**Computed Fermi velocity, density and lattice parameter a for a set of crystals with the Heusler structure**

Calculations with r2SCAN in GPAW gave the Fermi velocity, density and lattice parameter a of the 8 crystals with the Heusler structure shown below. The column of mean atomic mass derives from composition alone.

| crystal | mean atomic mass (u) | mean Fermi velocity (×10⁵ m/s) | density (g/cm³) | a (Å) |
|---|---|---|---|---|
| LiPd2Sb | 85.4 | 8.58 | 8.9 | 6.336 |
| LiTaRu2 | 97.5 | 4.25 | 11.5 | 6.089 |
| CuRh2Sn | 97.0 | 5.37 | 10.9 | 6.178 |
| Mn2WSn | 103.1 | 3.07 | 12.3 | 6.065 |
| LiCdPd2 | 83.0 | 10.56 | 8.9 | 6.281 |
| MnGaCo2 | 60.6 | 2.26 | 8.7 | 5.693 |
| LiCrRu2 | 65.3 | 3.71 | 8.9 | 5.801 |
| NbAlCo2 | 59.4 | 4.55 | 7.5 | 5.939 |

A larger lattice parameter a generally goes with a higher Fermi velocity. LiPd2Sb and LiCdPd2 depart from this. LiPd2Sb has the larger lattice parameter a (6.336 Å against 6.281 Å), yet its Fermi velocity is lower (8.58 ×10⁵ m/s against 10.56 ×10⁵ m/s).